**Formation energy and mean nearest-neighbour distance for a set of crystals of four elements**

This table contains 10 crystals of four elements. Their formation energy and mean nearest-neighbour distance were computed with LDA in VASP 6.6.1.

```
crystal	formation energy (eV/atom)	mean nearest-neighbour distance (Å)
Ga2SbAsN2 (P3m1)	0.084	2.12
Ga2InAs2N (P3m1)	-0.046	2.24
GaIn2AsP2 (Imm2)	-0.259	2.42
RbZn2AsSe (I-4m2)	-0.386	2.53
K2PtSeS (Pmmn)	-0.994	2.73
CrAg3ClO4 (P4/nmm)	-1.104	1.98
Sr2TiMnS6 (Fm-3m)	-1.391	2.46
BaCaPb2O6 (P4/mmm)	-1.925	2.26
Zr2Hf2TiN5 (I4mm)	-2.171	2.18
MgAl4CdO8 (F-43m)	-3.114	1.93
```

Among the crystals listed, K2PtSeS has the largest mean nearest-neighbour distance, at 2.73 Å, and MgAl4CdO8 the smallest, at 1.93 Å. Within this set, the mean nearest-neighbour distance gives no clear indication of the formation energy. Although the mean nearest-neighbour distance is almost equal for Ga2InAs2N (2.24 Å) and BaCaPb2O6 (2.26 Å), the formation energy differs markedly, being -0.046 eV/atom and -1.925 eV/atom respectively.

These results do not indicate whether every crystal listed can be made, and some of the crystals exist only on paper.